**Formation energy, effective hole mass, volume per atom and minimum direct gap of crystals of three elements**

For 7 crystals of three elements, the table gives formation energy, effective hole mass, volume per atom and minimum direct gap. The values come from PBE+D3(BJ) calculations that I run in VASP.

| crystal | structure | formation energy (eV/atom) | hole mass (mₑ) | volume per atom (Å³) | minimum direct gap (eV) |
|---|---|---|---|---|---|
| Al2SbAs | R3m | -0.207 | 0.20 | 25.89 | 0.48 |
| Mo2TeSe3 | Imm2 | -0.564 | 1.14 | 20.87 | 0.91 |
| WMoSe4 | C2/m | -0.618 | 0.91 | 19.81 | 1.20 |
| ZnSn5O6 | Cm | -1.303 | 0.74 | 17.29 | 1.26 |
| LiScBr4 | Cmmm | -1.854 | 1.30 | 26.60 | 2.07 |
| ScAlO3 | R3m | -2.957 | 1.17 | 11.16 | 3.14 |
| CaH2O2 | P-3m1 | -1.964 | 1.26 | 10.61 | 4.31 |

As a rule, though not a strict one, a crystal with a larger minimum direct gap has a lower formation energy. Against this tendency, CaH2O2 has a larger minimum direct gap than ScAlO3 (4.31 eV against 3.14 eV) and yet a higher formation energy (-1.964 eV/atom against -2.957 eV/atom). Al2SbAs has the highest formation energy in the table, -0.207 eV/atom, and ScAlO3 the lowest, -2.957 eV/atom.